## A table of band gaps for crystals of two elements

For 15 crystals of two elements I computed the band gaps with PBEsol0 in PySCF. The table gives the results. The crystal structures had been relaxed with r2SCAN before these calculations. I list the mean atomic mass for reference. It comes from the formula, not from the calculations.

```
crystal	structure	mean atomic mass (u)	band gap (eV)
NaI	rock salt	74.95	5.1
TiC	zinc blende	29.94	1.8
CdS	wurtzite	72.23	2.6
SnC	zinc blende	65.36	2.6
ZnS	wurtzite	48.72	3.8
RbN3	P4/mmm	31.87	5.7
ScN	P6_3/mmc	29.48	2.1
CuI	zinc blende	95.22	2.7
GaN	zinc blende	41.87	3.5
MgS	rock salt	28.18	4.4
CuCl	zinc blende	49.50	2.4
CuBr	zinc blende	71.72	2.2
Rb2Se	antifluorite	83.30	3.2
NbN	I4_1md	53.46	1.5
Rb2Te	antifluorite	99.51	3.2
```

At the top of the range in band gap is RbN3 with 5.7 eV, at the bottom NbN with 1.5 eV. Knowing the mean atomic mass of a crystal here says little about its band gap. The mean band gap is 4.0 eV for the 3 crystals that contain rubidium and 2.9 eV for the remaining ones.